## Net spin moments per atom in a set of crystals that contain palladium

For 11 crystals that contain palladium, I computed the net spin moments per atom with VASP at the r2SCAN-L level, and the results are collected in the following table. The structures used here had previously been relaxed with PBEsol. The column of mean atomic masses is derived from the formulas alone.

```
crystal	net moment per atom (μB)	mean atomic mass (u)
CoCuPdPt (Pmmm)	0.661	105.99
Cr2Pd3Pt3 (Fmmm)	0.689	126.06
CrPdPt2 (P4/mmm)	0.692	137.14
Cr2Pd5Pt (I4/mmm)	0.717	103.90
CrPd3 (Cu3Au type)	0.739	92.81
CoPd3 (P6_3/mmc)	0.772	94.55
CoPdPtRu (Pmmm)	0.940	115.38
CoPd (Pmma)	1.140	82.68
Co5Pd3 (Amm2)	1.281	76.74
FeCoPdPt (Pmmm)	1.391	104.07
FeCo2Pd (P4/mmm)	1.628	70.03
```

Of the crystals in the table, FeCo2Pd has the largest net spin moment per atom (1.628 μB) and CoCuPdPt the smallest (0.661 μB). As a tendency, the mean atomic mass and the net spin moment per atom run in opposite directions: the crystals whose mean atomic mass is higher mostly have a net spin moment per atom that is smaller. The tendency does not hold for CoPdPtRu and Cr2Pd5Pt. The mean atomic mass is 115.38 u for CoPdPtRu and 103.90 u for Cr2Pd5Pt, so it is higher for CoPdPtRu, whereas the net spin moment per atom of CoPdPtRu (0.940 μB) is larger than that of Cr2Pd5Pt (0.717 μB). FeCoPdPt and CrPd3 also depart from the tendency. Although the mean atomic mass of FeCoPdPt is higher, at 104.07 u compared with 92.81 u for CrPd3, its net spin moment per atom (1.391 μB) is larger than that of CrPd3 (0.739 μB). Of the crystals in the table, 4 contain chromium. Their mean net spin moment per atom is 0.709 μB, compared with 1.116 μB for the remaining ones. Such calculations cannot establish that all of these crystals can be made. Some of them have only been described on paper.